The table below lists the net spin moment per atom and density of states near the Fermi level of 14 crystals of space group P6_3/mmc, calculated with r2SCAN in VASP. Geometries come from an earlier relaxation with PBE. No calculation is needed for the mean atomic mass, which is determined by the formula.

```
crystal  mean atomic mass (u)  net moment per atom (μB)  DOS within 0.2 eV of the Fermi level (states/eV per atom)
Mn3Ga                      59                      2.15                                                      0.895
Co                         59                      1.79                                                      0.701
MnInPt                    122                      1.41                                                      0.320
MnPtGe                    108                      1.36                                                      0.437
MnGaPt                    107                      1.36                                                      0.304
MnNiGe                     62                      1.22                                                      0.562
InCoO3                     44                      0.72                                                      0.888
Ce3Al                     112                      0.67                                                      2.057
TiHI                       59                      0.67                                                      0.934
InCoNi                     77                      0.58                                                      1.068
Ru2Si                      77                      0.41                                                      0.877
LaCrGe3                    82                      0.36                                                      0.405
BaVSe3                     85                      0.20                                                      0.523
BaVS3                      57                      0.20                                                      0.450
```

Taking only the 5 crystals that contain manganese, the mean net spin moment per atom comes to 1.50 μB. The remaining crystals give 0.62 μB. In this set of crystals, the mean atomic mass does not follow the net spin moment per atom in any clear way.